### Bulk modulus, lattice parameter c and lattice parameter b of crystals of space group Cmc2_1 that contain sulfur

The table below lists the bulk modulus, lattice parameter c and lattice parameter b of 9 crystals of space group Cmc2_1 that contain sulfur. I calculated all values with PBEsol in VASP 6.6.1.

| crystal | bulk modulus (GPa) | c (Å) | b (Å) |
|---|---|---|---|
| Cs2S3 | 13.1 | 7.96 | 10.991 |
| CsRbS3 | 15.3 | 7.80 | 10.401 |
| CsKS3 | 16.6 | 7.67 | 10.094 |
| RbKS3 | 17.6 | 7.48 | 10.006 |
| RbNaS3 | 18.0 | 8.39 | 8.937 |
| Li2S3 | 28.5 | 7.04 | 7.840 |
| CdHg2SeS2 | 56.9 | 6.88 | 7.290 |
| Mg3Se2S | 51.2 | 6.65 | 7.192 |
| Mg2CdSeS2 | 55.8 | 6.65 | 7.114 |

The highest bulk modulus in the table belongs to CdHg2SeS2 (56.9 GPa), the lowest to Cs2S3 (13.1 GPa). A larger lattice parameter b tends to come with a lower bulk modulus here, although the pattern is not strict.

There are exceptions, such as CdHg2SeS2 and Mg3Se2S: CdHg2SeS2 has the larger lattice parameter b (7.290 Å against 7.192 Å), yet its bulk modulus is higher (56.9 GPa against 51.2 GPa). I split the table into the 3 crystals that contain selenium and the remaining ones. Their mean bulk moduli are 54.6 GPa and 18.2 GPa.